### Point defects in crystals that contain tantalum compared by distance to the site's neighbours and change in volume per atom

Below are distance to the site's neighbours and change in volume per atom for 14 point defects in crystals that contain tantalum. All numbers come from SevenNet-l3i5 calculations run in SevenNet.

```
crystal	crystal structure	defect	mean distance to neighbours (Å)	change in volume (%)
Sc3Ta3Al2N2	Amm2	Zn-doped, cell of 30 atoms	3.01	-0.3
Ta2O5	Pmmn	10% As	2.55	10.2
Ta5NbC3	Cm	20% V	2.06	-2.7
ScTaB4	Pmmm	Ti-doped, cell of 24 atoms	2.44	-1.8
TaAl4Ir5	P4/mmm	Nb-doped, cell of 40 atoms	2.87	0.0
TaNbCo4	F-43m	Fe-doped, cell of 24 atoms	2.37	0.4
TaCo6W	P-6m2	16.7% Ni	2.55	0.2
TaC	rock salt	N-doped, cell of 32 atoms	2.29	-0.2
TaSi2	P6_222	16.7% Hf	2.74	1.5
Ta2NbRu3	P4/mmm	Sn-doped, cell of 24 atoms	2.99	0.6
K2TaSbO6	Fm-3m	F-doped, cell of 40 atoms	2.14	0.8
TaSi4C5	R3m	N-doped, cell of 40 atoms	1.93	-0.5
Ta6AgAu	Pm-3	Cu-doped, cell of 32 atoms	2.85	-0.8
TaNbP2	Imm2	Zr-doped, cell of 36 atoms	2.60	0.8
```

Of all entries, Zn-doped Sc3Ta3Al2N2 has the largest distance to the site's neighbours (3.01 Å) and N-doped TaSi4C5 the smallest (1.93 Å). No clear relation between distance to the site's neighbours and change in volume per atom shows up in this table. Mean distance to the site's neighbours: 2.09 Å for the 3 crystals that contain carbon, 2.65 Å for all others.